### Densities of states near the Fermi level for a set of crystals with the rutile structure

The table below lists the densities of states near the Fermi level of 10 crystals with the rutile structure, calculated with PBEsol in GPAW. Unlike the other columns, the mean atomic mass is not calculated but is determined by the formula alone.

```
crystal,DOS within 0.2 eV of the Fermi level (states/eV per atom),mean atomic mass (u)
TeO2,0.05,53.20
PbH2,0.14,69.74
AgO2,0.39,46.62
PtO2,0.49,75.69
VO2,0.51,27.65
RhO2,0.60,44.97
ReO2,0.62,72.74
RhSe2,1.16,86.95
RhS2,1.20,55.68
NaO2,1.53,18.33
```

Of the crystals in the table, NaO2 has the highest density of states near the Fermi level (1.53 states/eV per atom) and TeO2 the lowest (0.05 states/eV per atom). There is no evident relation in this table between the density of states near the Fermi level of a crystal and its mean atomic mass. As one element is replaced by its heavier group neighbours (RhO2 0.60 states/eV per atom, RhS2 1.20 states/eV per atom, RhSe2 1.16 states/eV per atom), the density of states near the Fermi level shows no monotonic trend.